**Mean nearest-neighbour distance and surface energy for a set of films with (001) faces**

Here we look at 18 films with (001) faces. Their mean nearest-neighbour distance and surface energy were calculated in UPET with PET-MAD-S 1.6, and the table below shows the results.

| crystal | crystal structure | film | mean nearest-neighbour distance (Å) | surface energy (J/m²) |
|---|---|---|---|---|
| TaFeP(001) | Pnma | 6.9 Å | 2.33 | 3.1 |
| Ta2NbSi6(001) | C222 | 19.7 Å | 2.56 | 2.4 |
| Ta2MoSi6(001) | C222 | 13.1 Å | 2.55 | 2.3 |
| HfWO4(001) | P2_1 | 15.6 Å | 2.01 | 2.3 |
| NbWSi4(001) | I4_1/amd | 8.0 Å | 2.52 | 2.1 |
| HfSi2(001) | Cmcm | 3.7 Å | 2.47 | 1.7 |
| NiGe(001) | Pnma | 5.7 Å | 2.32 | 1.5 |
| MgGeO3(001) | C2/c | 7.7 Å | 1.77 | 1.5 |
| MgF2(001) | rutile | 7.5 Å | 1.91 | 1.2 |
| Ag(001) | fcc | 6.2 Å | 2.87 | 1.0 |
| InN(001) | rock salt | 4.6 Å | 2.30 | 0.9 |
| ReTeS(001) | F-43m | 10.0 Å | 2.45 | 0.6 |
| CaMoO4(001) | I4_1/a | 11.3 Å | 1.87 | 0.5 |
| CaBi2(001) | Cmcm | 9.0 Å | 3.13 | 0.5 |
| Pb(001) | fcc | 7.4 Å | 3.50 | 0.5 |
| CaSe(001) | rock salt | 11.8 Å | 2.94 | 0.4 |
| SnSe(001) | rock salt | 8.9 Å | 2.91 | 0.3 |
| K2PdF4(001) | I4/mmm | 12.8 Å | 2.26 | 0.2 |

For this set of crystals, the surface energy neither rises nor falls in any recognisable way with the mean nearest-neighbour distance. Averaged over the 3 crystals that contain tantalum, the surface energy comes to 2.6 J/m², compared with 1.0 J/m² for the rest of the table. Compare TaFeP(001) and NiGe(001): their mean nearest-neighbour distance is almost the same (2.33 Å and 2.32 Å), but their surface energy clearly differs, 3.1 J/m² against 1.5 J/m².